Minimum direct gaps of crystals of space group C2/c that contain oxygen

The minimum direct gaps of 6 crystals of space group C2/c that contain oxygen are tabulated below. I obtained them from calculations with PBEsol, carried out in CP2K. Mean atomic mass is fixed by the formula, so it is not a result of these calculations.

\begin{tabular}{lrr}
\hline
crystal & mean atomic mass (u) & minimum direct gap (eV) \\
\hline
NaLiV2O6 & 22.78 & 3.18 \\
VAg3O4 & 54.82 & 1.01 \\
GaCuW2O8 & 52.41 & 0.79 \\
Ce3ZrO8 & 53.30 & 2.10 \\
AlCuW2O8 & 48.85 & 1.04 \\
YTaO4 & 55.64 & 4.19 \\
\hline
\end{tabular}

I find the largest minimum direct gap for YTaO4, 4.19 eV, and the smallest minimum direct gap for GaCuW2O8, 0.79 eV. Mean atomic mass and minimum direct gap do not appear to be related in any obvious way here. The mean atomic mass of VAg3O4, 54.82 u, is close to that of YTaO4, 55.64 u. Their minimum direct gaps are not close: 1.01 eV for VAg3O4 and 4.19 eV for YTaO4.